The table gives Young's modulus and bulk modulus for 11 crystals of space group R3m, calculated with PET-OMAD-S in UPET.

| crystal | Young's modulus (GPa) | bulk modulus (GPa) |
|---|---|---|
| Zr3Ta2Nb2N7 | 332.85 | 267 |
| Zn2TeSe | 63.74 | 54 |
| Ga4In3As7 | 75.93 | 58 |
| HfSi4GeN8 | 433.60 | 256 |
| Li4AlAu2Pb | 56.87 | 58 |
| GaIn4Sb3As2 | 55.93 | 45 |
| Zn2Cd2TeSe3 | 50.39 | 52 |
| Mg4CdS5 | 45.90 | 57 |
| Hf3CN | 258.53 | 177 |
| Al2NiCu | 103.06 | 119 |
| LiGaSe2 | 40.15 | 36 |

Zr3Ta2Nb2N7 has the highest bulk modulus in the table, at 267 GPa, and LiGaSe2 the lowest, at 36 GPa. On the whole, the bulk modulus is higher where the Young's modulus is higher.

Not every pair follows the tendency. GaIn4Sb3As2 has a higher Young's modulus than Mg4CdS5 (55.93 GPa and 45.90 GPa), but its bulk modulus is lower (45 GPa and 57 GPa). Mean bulk modulus: 233 GPa for the 3 crystals that contain nitrogen, 60 GPa for the rest.

Some of these crystals exist only on paper. Calculations of this sort do not show whether they can all be made.